Calculated density and volume per atom of crystals of space group Pmmm

For 7 crystals of space group Pmmm, the density and volume per atom listed here were calculated with PBEsol, using VASP 6.6.1. As for the mean atomic mass, it follows from the formula and involves no calculation.

| crystal | density (g/cm³) | mean atomic mass (u) | volume per atom (Å³) |
|---|---|---|---|
| Cd4Se3S | 6.87 | 90 | 21.72 |
| Mg3CdTe2Se2 | 5.26 | 75 | 23.61 |
| Sc2ZrAs2Se2 | 5.30 | 70 | 21.89 |
| Zr5TiN6 | 7.12 | 49 | 11.44 |
| Co3PdSi8 | 5.33 | 42 | 13.19 |
| ZrTi7Si8 | 4.65 | 41 | 14.52 |
| Ti3NbC4 | 5.79 | 36 | 10.20 |

Of the crystals listed, Mg3CdTe2Se2 has the largest volume per atom, 23.61 Å³, and Ti3NbC4 the smallest, 10.20 Å³. A higher mean atomic mass is, for the most part, accompanied by a larger volume per atom. One exception is Zr5TiN6: its mean atomic mass is higher than that of ZrTi7Si8 (49 u against 41 u), yet its volume per atom, 11.44 Å³, is smaller than that of ZrTi7Si8, 14.52 Å³. For the 3 crystals that contain selenium, the volume per atom averages 22.41 Å³, whereas the other crystals average 12.34 Å³.